This table gives 20 crystals of space group R3m with their volume per atom, minimum direct gap and formation energy, calculated in Quantum ESPRESSO with PBEsol. The mean atomic mass is fixed by the formula and is not a result of the runs.

| crystal | volume per atom (Å³) | mean atomic mass (u) | minimum direct gap (eV) | formation energy (eV/atom) |
|---|---|---|---|---|
| BaCaCl2F2 | 23.464 | 47.72 | 5.65 | -3.147 |
| Si3Ge2C5 | 10.939 | 28.96 | 2.95 | -0.001 |
| Ga2O3 | 10.274 | 37.49 | 1.96 | -1.868 |
| AlSiP | 20.385 | 28.68 | 1.78 | -0.333 |
| CsS3Br | 32.579 | 61.80 | 1.41 | -0.417 |
| ZnPbSe2 | 29.024 | 107.63 | 1.35 | -0.419 |
| Si9Ge | 20.258 | 32.54 | 1.34 | 0.007 |
| ZrGeC2 | 14.076 | 46.97 | 1.11 | 0.268 |
| HgPbAsBr | 35.297 | 140.65 | 1.10 | -0.154 |
| Ga4InP5 | 21.139 | 54.86 | 1.10 | -0.344 |
| In2O3 | 13.325 | 55.53 | 0.99 | -1.586 |
| YInN2 | 16.705 | 57.94 | 0.85 | -0.772 |
| Al2In2AsP3 | 23.423 | 56.43 | 0.80 | -0.344 |
| Al7Sb2As2P3 | 23.431 | 48.23 | 0.64 | -0.352 |
| AlGa4As5 | 22.711 | 68.05 | 0.59 | -0.339 |
| Si5Ge9 | 21.670 | 56.72 | 0.54 | 0.016 |
| Zn3Cd5Se7S | 25.505 | 83.94 | 0.51 | -0.585 |
| Cd4Te3Se | 32.788 | 113.93 | 0.29 | -0.403 |
| GeSnTeSe | 26.286 | 99.48 | 0.23 | -0.261 |
| AlGa4Sb5 | 28.596 | 91.47 | 0.15 | -0.117 |

Of all entries, HgPbAsBr has the largest volume per atom, 35.297 Å³, and Ga2O3 the smallest volume per atom, 10.274 Å³. Volume per atom tends to be larger where mean atomic mass is higher. One exception: the mean atomic mass of YInN2 is higher than that of BaCaCl2F2, 57.94 u against 47.72 u, yet its volume per atom, 16.705 Å³, is smaller than 23.464 Å³.